Below are maximum gap near the Fermi level and maximum atomic spin moment of 11 point defects in crystals that contain oxygen. We calculated them with VASP at the LDA+U level. Structure relaxation was done separately, with r2SCAN.

\begin{tabular}{lrrrr}
\hline
crystal & crystal structure & defect & max. gap near the Fermi level (eV) & max. spin moment of an atom (μB) \\
\hline
CaWO4 & I4\_1/a & Ta-doped, cell of 24 atoms & 3.84 & 0.12 \\
MgO & rock salt & Ni-doped, cell of 54 atoms & 3.48 & 1.69 \\
MnAl2O4 & spinel & Mn vacancy, cell of 27 atoms & 2.62 & 4.33 \\
GeO2 & P4\_12\_12 & Ag-doped, cell of 24 atoms & 1.61 & 0.17 \\
MnCO3 & R-3c & C vacancy, cell of 39 atoms & 1.57 & 4.61 \\
CaCu2O2 & I4\_1/amd & 12.5\% Co & 1.37 & 2.01 \\
MgZn2O3 & P3m1 & N-doped, cell of 24 atoms & 1.32 & 0.48 \\
SrTiO3 & cubic perovskite & Mn-doped, cell of 40 atoms & 1.26 & 2.89 \\
SrBi2O6 & P-31m & Ge-doped, cell of 27 atoms & 1.19 & 0.13 \\
Cu2GeO4 & I4\_1/amd & Si-doped, cell of 28 atoms & 0.81 & 0.65 \\
InCuO2 & R-3m & Zn-doped, cell of 28 atoms & 0.64 & 0.14 \\
\hline
\end{tabular}

The maximum gap near the Fermi level does not follow the maximum atomic spin moment in any obvious way. The maximum gap near the Fermi level ranges from 0.64 eV for Zn-doped InCuO2 to 3.84 eV for Ta-doped CaWO4. Averaged over the 3 crystals that contain copper, the maximum gap near the Fermi level is 0.94 eV. For the rest it is 2.11 eV.